We calculate the substitution energy, maximum gap near the Fermi level and distance to the site's neighbours of 6 point defects in crystals that contain titanium with PBE, using the unnamed code, and collect the results in the table below.

| crystal | crystal structure | defect | substitution energy (eV) | max. gap near the Fermi level (eV) | mean distance to neighbours (Å) |
|---|---|---|---|---|---|
| Ti2AlPt2P | R3m | Au-doped, cell of 24 atoms | 2.3 | 0.7 | 2.65 |
| Ti4Co4SbAs3 | P-43m | Ta-doped, cell of 24 atoms | 1.6 | 1.2 | 2.47 |
| TiSi2O6 | C2 | P-doped, cell of 36 atoms | 6.0 | 1.4 | 2.31 |
| SrTiO3 | R3m | In-doped, cell of 35 atoms | 7.1 | 2.5 | 2.12 |
| ZrTi2Pb3O9 | Cmm2 | Ta-doped, cell of 30 atoms | 1.3 | 2.5 | 1.86 |
| TiO2 | C222_1 | F-doped, cell of 36 atoms | 0.6 | 3.2 | 1.95 |

The distance to the site's neighbours ranges from 1.86 Å for Ta-doped ZrTi2Pb3O9 to 2.65 Å for Au-doped Ti2AlPt2P. In most cases, the crystal with the larger maximum gap near the Fermi level has the smaller distance to the site's neighbours. The tendency does not hold for F-doped TiO2 and Ta-doped ZrTi2Pb3O9. With a maximum gap near the Fermi level of 3.2 eV, F-doped TiO2 exceeds Ta-doped ZrTi2Pb3O9 (2.5 eV) in this respect, but its distance to the site's neighbours of 1.95 Å is larger than that of Ta-doped ZrTi2Pb3O9, which is 1.86 Å. We treat the defects as neutral and take the pure elements as the reservoirs for exchanged atoms.